Calculated density of states near the Fermi level and maximum shift of a host atom of point defects in crystals that contain tungsten

For 10 point defects in crystals that contain tungsten, the density of states near the Fermi level and maximum shift of a host atom given below were calculated at the PBE level using GPAW.

```json
[
  {"crystal": "WSiGe", "crystal structure": "Fmm2", "defect": "Ge-on-Si antisite (next to 3 Ge, 2 Si and 5 W), cell of 27 atoms", "DOS within 0.4 eV of the Fermi level (states/eV per atom)": 0.215, "max. shift of a host atom (Å)": 0.03},
  {"crystal": "NbW2", "crystal structure": "I4/mmm", "defect": "Nb vacancy, −1.6% biaxial strain in the (001) plane, cell of 26 atoms", "DOS within 0.4 eV of the Fermi level (states/eV per atom)": 0.643, "max. shift of a host atom (Å)": 0.03},
  {"crystal": "W2MoSi6", "crystal structure": "Fmmm", "defect": "W vacancy, cell of 26 atoms", "DOS within 0.4 eV of the Fermi level (states/eV per atom)": 0.168, "max. shift of a host atom (Å)": 0.04},
  {"crystal": "Al10WMo", "crystal structure": "P312", "defect": "W-on-Al antisite (site 4 of 5), cell of 36 atoms", "DOS within 0.4 eV of the Fermi level (states/eV per atom)": 0.289, "max. shift of a host atom (Å)": 0.05},
  {"crystal": "WMo3C4", "crystal structure": "Pmm2", "defect": "Mo vacancy (site 1 of 2), cell of 31 atoms", "DOS within 0.4 eV of the Fermi level (states/eV per atom)": 0.321, "max. shift of a host atom (Å)": 0.11},
  {"crystal": "W3Si4Ge2", "crystal structure": "Fmm2", "defect": "W vacancy (next to 2 Ge and 8 Si), cell of 26 atoms", "DOS within 0.4 eV of the Fermi level (states/eV per atom)": 0.197, "max. shift of a host atom (Å)": 0.12},
  {"crystal": "TiTaWC3", "crystal structure": "Amm2", "defect": "Ta vacancy (site 1 of 2), cell of 23 atoms", "DOS within 0.4 eV of the Fermi level (states/eV per atom)": 0.330, "max. shift of a host atom (Å)": 0.15},
  {"crystal": "W4Si7Ge", "crystal structure": "Amm2", "defect": "Si vacancy (site 5 of 5), cell of 23 atoms", "DOS within 0.4 eV of the Fermi level (states/eV per atom)": 0.327, "max. shift of a host atom (Å)": 0.15},
  {"crystal": "Al12W", "crystal structure": "Im-3", "defect": "B interstitial, cell of 27 atoms", "DOS within 0.4 eV of the Fermi level (states/eV per atom)": 0.296, "max. shift of a host atom (Å)": 0.21},
  {"crystal": "WSiC2", "crystal structure": "P3m1", "defect": "Si-on-C antisite (next to 1 Si and 3 W), cell of 32 atoms", "DOS within 0.4 eV of the Fermi level (states/eV per atom)": 0.278, "max. shift of a host atom (Å)": 0.38}
]
```

No clear relation between density of states near the Fermi level and maximum shift of a host atom is evident in this table.